## Point defects in crystals that contain silicon: maximum gap near the Fermi level, change in volume per atom and distance to the site's neighbours

This exercise uses 10 point defects in crystals that contain silicon. Their maximum gap near the Fermi level, change in volume per atom and distance to the site's neighbours come from calculations with PBE in GPAW.

| crystal | crystal structure | defect | max. gap near the Fermi level (eV) | change in volume (%) | mean distance to neighbours (Å) |
|---|---|---|---|---|---|
| Si2Ge | C2/m | 12.5% Ga | 0.4 | 0.2 | 2.444 |
| TiSiO4 | Cmmm | Ta-doped, cell of 24 atoms | 1.2 | 1.8 | 1.989 |
| SiGe | P2_1/m | 6.25% Ga, −1.2% biaxial strain in the (001) plane | 0.3 | 0.3 | 2.424 |
| Si3Ge2 | R3m | Al-doped, cell of 40 atoms | 0.2 | 0.5 | 2.459 |
| Li2MoSiTe6 | Cm | Se-doped, cell of 30 atoms | 0.2 | -1.1 | 2.548 |
| Si4Ge | R-3m | P-doped, cell of 30 atoms | 0.3 | -0.7 | 2.370 |
| Cd4SiSnO8 | F-43m | 12.5% In | 0.2 | 0.6 | 2.255 |
| SiC7 | P-42m | H-doped, +0.8% biaxial strain in the (001) plane, cell of 32 atoms | 1.6 | -1.1 | 1.757 |
| Si5GeN8 | Pm | 12.5% C | 2.3 | 2.3 | 1.874 |
| SiC | wurtzite | Ga-doped, cell of 36 atoms | 2.3 | 1.3 | 2.035 |

The distance to the site's neighbours ranges from 1.757 Å for H-doped SiC7 to 2.548 Å for Se-doped Li2MoSiTe6. Sort the crystals by distance to the site's neighbours. The maximum gap near the Fermi level then mostly falls. So a larger distance to the site's neighbours tends to mean a smaller maximum gap near the Fermi level. Si2Ge with 12.5% Ga has a larger distance to the site's neighbours than Cd4SiSnO8 with 12.5% In (2.444 Å against 2.255 Å). Yet its maximum gap near the Fermi level is larger: 0.4 eV against 0.2 eV.